Below you'll find band gaps of 9 crystals that contain chlorine, as calculated with GLLB-SC in GPAW. Before these runs, all structures were relaxed with rev-vdW-DF2. Mean atomic mass in the table comes from the formula, not from the calculations.

```
crystal     structure  mean atomic mass (u)  band gap (eV)
IClF6              Cm                  34.5           2.55
In2BrCl          Amm2                  86.2           1.92
SnCl2            Pnma                  63.2           4.93
Tl2ICl           Amm2                 142.8           2.84
GaInBr2Cl2       C2/m                  69.2           2.88
BaSnCl4          R-3m                  66.3           6.00
CdSnCl4          C2/m                  62.2           4.54
PbCl2          P6_3mc                  92.7           5.31
In2PCl          P-6m2                  74.0           1.77
```

For these crystals, knowing the mean atomic mass tells you little about the band gap. The largest band gap in the table belongs to BaSnCl4 at 6.00 eV, and the smallest to In2PCl at 1.77 eV. If you take the 3 crystals that contain tin, their band gap averages 5.16 eV, while the rest come to 2.88 eV.